The table lists 6 crystals of space group I-42d that contain sulfur with their band gap, lattice parameter c, mean nearest-neighbour distance and lattice thermal conductivity at 300 K. Every value comes from my r2SCAN calculations in the unnamed plane-wave code.

| crystal | band gap (eV) | c (Å) | mean nearest-neighbour distance (Å) | lattice thermal conductivity at 300 K (W/(m K)) |
|---|---|---|---|---|
| AgGaS2 | 1.568 | 10.392 | 2.35 | 1 |
| MgZnS2 | 3.393 | 11.008 | 2.37 | 14 |
| CdZnS2 | 1.980 | 11.116 | 2.39 | 11 |
| MgCdS2 | 2.710 | 11.542 | 2.47 | 8 |
| MgHgS2 | 1.697 | 11.638 | 2.48 | 1 |
| Cd2SeS | 1.260 | 11.998 | 2.58 | 9 |

Sorting by lattice parameter c reproduces the order by mean nearest-neighbour distance exactly, with no crystal out of place. Going down the group, the lattice parameter c rises at every step: MgZnS2 11.008 Å, MgCdS2 11.542 Å, MgHgS2 11.638 Å. The 3 crystals that contain cadmium have a mean lattice parameter c of 11.552 Å. For the others it is 11.013 Å.